A table of band gap, elastic constant C13 and Young's modulus for crystals that contain gallium

Using CP2K 2026.2 with LDA, the band gap, elastic constant C13 and Young's modulus were calculated for 14 crystals that contain gallium. The table below shows what came out.

```
crystal            band gap (eV)  C13 (GPa)  Young's modulus (GPa)
AlGa2N3 (I-4m2)              2.6     155.77                 289.73
YGaN2 (P3m1)                 1.0     114.59                 107.26
AlGaInN3 (P3m1)              0.9      93.65                 222.60
GaIn2AsP2 (I-4m2)            0.3      55.41                  92.80
Ga4Sb2AsP (I-4)              0.5      47.91                 103.86
AlGaInP3 (P3m1)              1.0      43.68                 113.50
GaIn2AsP2 (P3m1)             0.3      39.03                  94.05
AlGa2As2P (P3m1)             1.0      38.15                 118.87
AlGaInAs3 (P3m1)             0.2      36.20                  95.05
Al2GaSbAs2 (P3m1)            0.0      33.28                  95.38
GaBSb2 (P3m1)                0.0      32.78                 115.98
GaIn2Sb3 (P3m1)              0.0      27.79                  63.90
GaTlTeSe (R3m)               0.0      16.44                  43.63
GaGeTe3 (P-31m)              0.0      11.81                  38.18
```

As a rule, crystals with a higher elastic constant C13 also have a larger band gap, though the rule does not hold in every case. GaIn2AsP2 (I-4m2) does not follow this pattern. Its elastic constant C13 of 55.41 GPa is higher than the 38.15 GPa of AlGa2As2P, yet its band gap, 0.3 eV, is smaller than that of AlGa2As2P (1.0 eV).